### Elastic constant C13 and Poisson's ratio for a set of crystals that contain copper

The table below holds the elastic constant C13 and Poisson's ratio for 6 crystals that contain copper. All values are computed with PBEsol in the unnamed code.

| crystal | structure | C13 (GPa) | Poisson's ratio |
|---|---|---|---|
| SrCaCu2P2 | P-3m1 | 44 | 0.2235 |
| LiTaCu2S4 | P-42m | 4 | 0.2601 |
| Al3CuP2Se2 | P-4m2 | 64 | 0.3061 |
| TiAlCuRh | P4mm | 148 | 0.3179 |
| CoCu2Mo | P4mm | 176 | 0.3180 |
| Cu3W4 | P6/mmm | 160 | 0.3873 |

As a rule, the Poisson's ratio is higher where the elastic constant C13 is higher, though not in every case. This does not hold for SrCaCu2P2 and LiTaCu2S4: SrCaCu2P2 has the higher elastic constant C13 of the two, 44 GPa against 4 GPa, and still the lower Poisson's ratio, 0.2235 against 0.2601.